## Results for crystals that contain scandium: band gap and density

The band gap and density in the following table are calculated values. They were obtained with LDA in VASP for 8 crystals that contain scandium.

```
crystal,structure,band gap (eV),density (g/cm³)
MgSc2S4,spinel,1.33,2.79
LaSc3,Cu3Au type,0.00,4.56
YScAlGaN4,Pm,1.87,4.64
ScAlIn2O6,P-6m2,2.36,5.70
YSc3InN5,Cm,0.61,5.74
LuScAl2O6,P-3m1,4.14,5.87
Sc3AlGaIn3N8,Cm,1.27,6.56
ScPt3,Cu3Au type,0.00,17.23
```

With 17.23 g/cm³, the density of ScPt3 is the highest in this table. The density of MgSc2S4, 2.79 g/cm³, is the lowest. In this table, the density and the band gap show no clear relation. Compare ScAlIn2O6 and YSc3InN5. Their density is almost equal, at 5.70 g/cm³ and 5.74 g/cm³, while the band gap is 2.36 eV for ScAlIn2O6 and 0.61 eV for YSc3InN5. With LDA, calculated volumes tend to be slightly smaller than measured ones, which makes the densities slightly too high.